# Table of minimum direct gap and electron affinity for films that contain rubidium

For each of 11 films that contain rubidium, the following table gives the minimum direct gap and electron affinity as calculated with PBE in VASP.

| crystal | crystal structure | film | minimum direct gap (eV) | electron affinity (eV) |
|---|---|---|---|---|
| RbCuTe(100) | P4/nmm | 11.8 Å | 0.593 | 2.24 |
| Rb3B3H8Cl4(001) | – | 10 Å, Cl at the surface | 1.338 | 2.49 |
| RbScO2(11-20) | P6_3/mmc | 4.9 Å | 1.788 | 1.21 |
| RbLuSO(11-20) | R3m | 5.5 Å | 1.996 | 2.22 |
| CsRbH2(11-20) | R-3m | 4.4 Å | 2.320 | 0.89 |
| RbKH2(11-20) | R-3m | 8.3 Å | 2.376 | 0.95 |
| RbKIBr(110) | P4/mmm | 10.6 Å | 3.997 | 1.74 |
| Cs2RbBr3(001) | – | 10 Å, Cs at the surface | 4.222 | 1.15 |
| RbF(001) | rock salt | 14.4 Å | 4.866 | 0.81 |
| RbTlSnF6(11-20) | P3m1 | 6.2 Å | 4.915 | 1.99 |
| CsRbGeF6(110) | F-43m | 12.7 Å | 5.812 | 2.27 |

- Of all entries, RbCuTe(100) has the smallest minimum direct gap at 0.593 eV, whereas CsRbGeF6(110) reaches 5.812 eV, the largest minimum direct gap listed.
- For these entries, knowing the electron affinity does not allow the minimum direct gap to be judged in any clear way.
- Splitting the table into the 3 crystals that contain fluorine and the rest gives mean values of minimum direct gap of 5.198 eV and 2.329 eV, respectively.